Crystals that contain gallium: Poisson's ratio, longitudinal speed of sound and mean nearest-neighbour distance

The table below lists the Poisson's ratio, longitudinal speed of sound and mean nearest-neighbour distance of 11 crystals that contain gallium, calculated with GFN1-xTB in tblite. The column for the mean atomic mass is taken from the formula rather than from the calculations.

```
crystal     structure  Poisson's ratio  mean atomic mass (u)  longitudinal speed of sound (km/s)  mean nearest-neighbour distance (Å)
GaAs        NiAs type            0.390                  72.3                                3.76                                 2.71
GaInAs2         P-4m2            0.355                  83.6                                3.91                                 2.52
Ga4InAs5          R3m            0.302                  76.8                                4.21                                 2.48
Ga5SbAs4         Imm2            0.286                  77.0                                4.26                                 2.51
AlGa3SbAs3         Cm            0.302                  72.8                                4.35                                 2.48
AlGa5As6           Cm            0.270                  68.8                                4.38                                 2.47
Ga5SbAs2P2        R3m            0.307                  68.2                                4.55                                 2.48
Al2GaAs3           Cc            0.305                  58.1                                4.86                                 2.43
AlGa2AsP2      C222_1            0.265                  50.5                                5.35                                 2.42
Al2GaInP4          Pm            0.296                  45.3                                5.90                                 2.41
Al4Ga2AsP5         Cm            0.267                  39.8                                6.16                                 2.40
```

The highest Poisson's ratio belongs to GaAs, and the lowest to AlGa2AsP2. The Poisson's ratio mostly rises along with the mean nearest-neighbour distance. It does not hold for Ga5SbAs4 and Al2GaAs3. Here the crystal with the larger mean nearest-neighbour distance, Ga5SbAs4 (2.51 Å against 2.43 Å), is also the one whose Poisson's ratio is lower (0.286 against 0.305). The 6 crystals that contain aluminium have a mean Poisson's ratio of 0.284, the others one of 0.328.